For 11 point defects in crystals that contain indium, the defect formation energy and outward shift of the neighbours were calculated with PBEsol, using Quantum ESPRESSO 7.5, and the results are collected in the following table.

| crystal | crystal structure | defect | defect formation energy (eV) | mean outward shift of neighbours (Å) |
|---|---|---|---|---|
| ScInCu2O4 | P-3m1 | In vacancy, cell of 31 atoms | 6.02 | 0.2 |
| YScAl2In2N6 | P3m1 | Al vacancy (site 2 of 2), cell of 35 atoms | 7.47 | 0.2 |
| AlIn3N4 | P3m1 | In-on-Al antisite, cell of 32 atoms | 2.15 | 0.2 |
| Ga3InN4 | P3m1 | Ga vacancy (site 2 of 3), cell of 31 atoms | 7.42 | 0.2 |
| InAuO2 | R-3m | Au-on-In antisite, cell of 28 atoms | 5.06 | 0.1 |
| GaInN2 | R3m | N vacancy (next to 3 Ga and 1 In), cell of 27 atoms | 2.52 | 0.0 |
| InTe | rock salt | In vacancy, cell of 31 atoms | -0.04 | 0.0 |
| Al2Ga3InN6 | R3 | N vacancy (site 1 of 4), cell of 23 atoms | 4.17 | 0.0 |
| InAg3 | P-3m1 | Ag vacancy (next to 12 Ag), cell of 35 atoms | 1.11 | 0.0 |
| Al2In2As3P | R3m | As vacancy (next to 4 In), cell of 31 atoms | 2.08 | -0.3 |
| In5Sb2As3 | R3m | As vacancy (site 3 of 3), cell of 29 atoms | 1.96 | -0.4 |

Crystals with a larger outward shift of the neighbours tend, on the whole, to have a higher defect formation energy as well. The In-on-Al antisite in AlIn3N4 departs from this trend. Its outward shift of the neighbours is larger than that of the Au-on-In antisite in InAuO2 (0.2 Å against 0.1 Å), yet its defect formation energy is lower (2.15 eV against 5.06 eV). Another such case is that of the In vacancy in InTe and the As vacancy in Al2In2As3P. The outward shift of the neighbours of the In vacancy in InTe, 0.0 Å, is larger than that of the As vacancy in Al2In2As3P, -0.3 Å, whereas the defect formation energy of the In vacancy in InTe (-0.04 eV) is lower than that of the As vacancy in Al2In2As3P (2.08 eV). The defect formation energy is highest for the Al vacancy in YScAl2In2N6, at 7.47 eV, and lowest for the In vacancy in InTe, at -0.04 eV. The defects considered are neutral, and their energies refer to atoms exchanged with the pure elements.